### Computed surface energy and mean nearest-neighbour distance for films with (0001) faces

Below are 10 films with (0001) faces. The surface energy and mean nearest-neighbour distance in the table come from PET-OMat-S calculations run in UPET.

```
crystal,crystal structure,film,surface energy (J/m²),mean nearest-neighbour distance (Å)
Ti(0001),hcp,18.6 Å,1.7,2.8310
TaGe2(0001),P6_222,13.5 Å,1.5,2.6604
Mn3Sn(0001),P6_3/mmc,6.5 Å,1.3,2.6346
Lu(0001),hcp,10.9 Å,0.9,3.3398
Gd2O3(0001),P-3m1,11.9 Å,0.7,2.3272
Ag(0001),R-3m,4.9 Å,0.7,2.9304
Sr3GaN3(0001),P6_3/m,10.7 Å,0.5,2.2079
Sr3CrN3(0001),P6_3/m,13.0 Å,0.5,2.1062
In3Cd(0001),P6_3/mmc,5.4 Å,0.3,3.3146
Rb3Bi(0001),P6_3/mmc,17.4 Å,0.1,3.8307
```

Sr3CrN3(0001) sits at the low end with a mean nearest-neighbour distance of 2.1062 Å, and Rb3Bi(0001) at the high end with 3.8307 Å. The surface energy does not follow the mean nearest-neighbour distance in any clear way across these crystals.